Calculated minimum optical phonon frequency and maximum zone-centre phonon frequency without LO shift of crystals of space group R-3m

The values in the table below are the minimum optical phonon frequency and maximum zone-centre phonon frequency without LO shift of 8 crystals of space group R-3m, calculated with PET-MAD-S 1.6 using UPET 0.3.1. The mean atomic mass is listed only for reference, since it follows from the formula rather than from the calculations.

```
crystal     min. optical phonon at Γ (cm⁻¹)  mean atomic mass (u)  max. phonon at Γ, no LO shift (cm⁻¹)
TiV                                   60.38                 49.40                                244.98
CuBiH4                              -292.27                 46.09                               1480.81
Nb2CN                                158.75                 52.96                                613.89
NaLuSe2                              112.93                 88.98                                193.65
KBiO2                                -67.54                 70.02                                408.47
ScCuTe2                              -57.20                 90.93                                212.27
AlGaAg6F12                          -132.51                 48.60                                664.09
Ge3N2                               -176.65                 49.18                                550.61
```

The minimum optical phonon frequency follows the mean atomic mass fairly well, in the sense that crystals whose mean atomic mass is higher mostly have a higher minimum optical phonon frequency too. Not every pair fits, though. ScCuTe2 has a mean atomic mass of 90.93 u and Nb2CN one of 52.96 u, so ScCuTe2 is the one with the higher mean atomic mass, and still its minimum optical phonon frequency of -57.20 cm⁻¹ is lower than the 158.75 cm⁻¹ of Nb2CN. KBiO2 is likewise out of line when set next to TiV. It has the higher mean atomic mass of the two (70.02 u, against 49.40 u for TiV), while its minimum optical phonon frequency of -67.54 cm⁻¹ is lower than the 60.38 cm⁻¹ found for TiV. Although the mean atomic mass of TiV (49.40 u) is close to that of Ge3N2 (49.18 u), the two crystals are quite far apart in minimum optical phonon frequency, with 60.38 cm⁻¹ against -176.65 cm⁻¹. No crystal in the table has a minimum optical phonon frequency above that of Nb2CN, which is 158.75 cm⁻¹, or below that of CuBiH4, which is -292.27 cm⁻¹. When you go through the phonon frequencies in the table, keep in mind that a negative number marks an imaginary mode, which means this form of the structure is not stable.